# Computed minimum direct gap and mean nearest-neighbour distance of selected films that contain nitrogen

The table below lists the minimum direct gap and mean nearest-neighbour distance of 14 films that contain nitrogen, as calculated with PBE in VASP.

| crystal | crystal structure | film | minimum direct gap (eV) | mean nearest-neighbour distance (Å) |
|---|---|---|---|---|
| Li2CN2(100) | I4/mmm | 3.7 Å | 3.58 | 1.54 |
| Ga2PN(11-20) | R3m | 5.3 Å | 0.83 | 2.03 |
| LiYNCl(11-20) | R3m | 7.0 Å | 1.90 | 2.19 |
| GaInAsN(11-20) | – | 8 Å, As at the surface | 0.55 | 2.10 |
| Mg3PN(100) | Pnma | 8.9 Å | 0.98 | 2.17 |
| ZnSiN2(11-20) | R3m | 7.7 Å | 1.19 | 1.77 |
| Ti2N2O(010) | Cmc2_1 | 9.1 Å | 2.02 | 1.83 |
| Al2Ga2PN3(110) | Fmm2 | 11.9 Å | 1.03 | 1.95 |
| MgSiN2(010) | Pna2_1 | 9.7 Å | 3.08 | 1.80 |
| ScInN2(11-20) | R-3m | 6.6 Å | 0.34 | 2.13 |
| LuN(001) | rock salt | 11.9 Å | 0.25 | 2.31 |
| ScAl2Ga3N6(100) | – | 10 Å, Sc at the surface | 2.15 | 1.91 |
| AlGa2N3(010) | Imm2 | 19.1 Å | 2.09 | 1.91 |
| AlGaAsN(11-20) | P3m1 | 3.6 Å | 2.16 | 1.97 |

With 2.31 Å, LuN(001) shows the largest mean nearest-neighbour distance of the set, while Li2CN2(100), with 1.54 Å, shows the smallest. Crystals with a larger minimum direct gap tend, on the whole, to have a smaller mean nearest-neighbour distance. The tendency does not hold for AlGaAsN(11-20) and ZnSiN2(11-20). With a minimum direct gap of 2.16 eV, AlGaAsN(11-20) exceeds ZnSiN2(11-20) (1.19 eV) in this respect, but its mean nearest-neighbour distance of 1.97 Å is larger than that of ZnSiN2(11-20), which is 1.77 Å.